**Surface energy and mean nearest-neighbour distance of films with (100) faces**

Each of the 8 films with (100) faces in this table has its surface energy and mean nearest-neighbour distance given, calculated with SevenNet-0 in SevenNet.

| crystal | crystal structure | film | surface energy (J/m²) | mean nearest-neighbour distance (Å) |
|---|---|---|---|---|
| TaW(100) | P2/m | 9.4 Å | 3.385 | 2.638 |
| Sc5InN6(100) | C2/m | 4.8 Å | 2.590 | 2.206 |
| Al4CuIr(100) | I422 | 9.1 Å | 1.199 | 2.493 |
| CoNi2PtSi4(100) | P2_1/m | 7.7 Å | 1.024 | 2.307 |
| LaCu2Ge2(100) | I4/mmm | 8.4 Å | 0.954 | 2.568 |
| ScInO3(100) | C2/m | 5.8 Å | 0.762 | 2.077 |
| SnSiO4(100) | P-42_1m | 9.1 Å | 0.714 | 1.770 |
| ScB2N3(100) | C2/m | 10.6 Å | 0.460 | 1.569 |

- Crystals with a larger mean nearest-neighbour distance mostly have a higher surface energy too.
- LaCu2Ge2(100) and Sc5InN6(100) go against this. LaCu2Ge2(100) has the larger mean nearest-neighbour distance, 2.568 Å to 2.206 Å, while its surface energy of 0.954 J/m² is lower than the 2.590 J/m² of Sc5InN6(100).
- The mean nearest-neighbour distance ranges from 1.569 Å for ScB2N3(100) up to 2.638 Å for TaW(100).